# The mean nearest-neighbour distance and band gap of crystals of space group C2/c

Here we look at 9 crystals of space group C2/c. For each one, the table gives the mean nearest-neighbour distance and band gap as calculated with PBEsol using GPAW 26.7.0.

| crystal | mean nearest-neighbour distance (Å) | band gap (eV) |
|---|---|---|
| PdSb2 | 2.590 | 0.000 |
| Sb2Te3 | 2.894 | 0.000 |
| KVSe2 | 2.614 | 0.000 |
| Sn3SeS2 | 2.862 | 0.000 |
| CuAu2 | 2.714 | 0.000 |
| Ni5Ge3 | 2.361 | 0.000 |
| ZnBe2 | 2.362 | 0.000 |
| Al2Ga | 2.823 | 0.000 |
| Ga | 2.702 | 0.000 |

Within this table, knowing the band gap of a crystal does not help to predict its mean nearest-neighbour distance in any clear way. The largest mean nearest-neighbour distance belongs to Sb2Te3, at 2.894 Å. At the other end sits Ni5Ge3, whose mean nearest-neighbour distance of 2.361 Å is the smallest in the table.